# Computed band gap, electron affinity and ionisation energy of films that contain gallium

Here are 15 films that contain gallium with their band gap, electron affinity and ionisation energy. None of these numbers were measured. They come from PBE+D4 calculations run in VASP 6.6.1. A separate method, PBEsol, was used earlier to relax the crystal structures.

| crystal | crystal structure | film | band gap (eV) | electron affinity (eV) | ionisation energy (eV) |
|---|---|---|---|---|---|
| Ga3Sb2As(100) | I-4m2 | 8.4 Å | 0.4 | 4.1 | 4.5 |
| Ga5In2N7(110) | – | 11 Å, In at the surface | 0.2 | 4.4 | 4.7 |
| GaIn2SbAs2(11-20) | P3m1 | 4.3 Å | 1.4 | 3.7 | 5.0 |
| GaInAsP(11-20) | P3m1 | 6.1 Å | 0.8 | 4.5 | 5.3 |
| GaAs(11-20) | wurtzite | 6.0 Å | 0.8 | 4.4 | 5.3 |
| GaP(110) | – | 10 Å, P at the surface | 0.9 | 4.4 | 5.3 |
| GaAlAs2(11-20) | P3m1 | 6.0 Å | 0.8 | 4.5 | 5.4 |
| Al2Ga5N7(110) | – | 11 Å, Al at the surface | 1.7 | 3.8 | 5.4 |
| Ga2PN(100) | Pmn2_1 | 5.2 Å | 1.6 | 4.0 | 5.6 |
| Al2GaP2N(11-20) | P3m1 | 7.3 Å | 1.4 | 4.2 | 5.6 |
| GaN(110) | – | 11 Å, Ga at the surface | 1.6 | 4.2 | 5.8 |
| Ga2Se3(0001) | P6_122 | 16.0 Å | 1.0 | 4.8 | 5.8 |
| GaInO3(0001) | R-3 | 18.8 Å | 1.8 | 4.4 | 6.2 |
| Ga5B2N7(110) | – | 11 Å, B at the surface | 1.3 | 4.9 | 6.2 |
| Ga2O3(0001) | R-3c | 11.2 Å | 2.8 | 4.0 | 6.9 |

Ga2O3(0001) has the largest band gap in the table, at 2.8 eV. Ga5In2N7(110) has the smallest, at 0.2 eV. Sort the crystals by ionisation energy, and the band gap mostly climbs along with it. Ga5B2N7(110) and Al2Ga5N7(110) go against the trend. The ionisation energy is 6.2 eV for Ga5B2N7(110) and 5.4 eV for Al2Ga5N7(110). But the band gap is 1.3 eV for Ga5B2N7(110) and 1.7 eV for Al2Ga5N7(110), so it is smaller for Ga5B2N7(110). Split the table in two. The 5 crystals that contain arsenic average 0.8 eV in band gap, the rest 1.4 eV.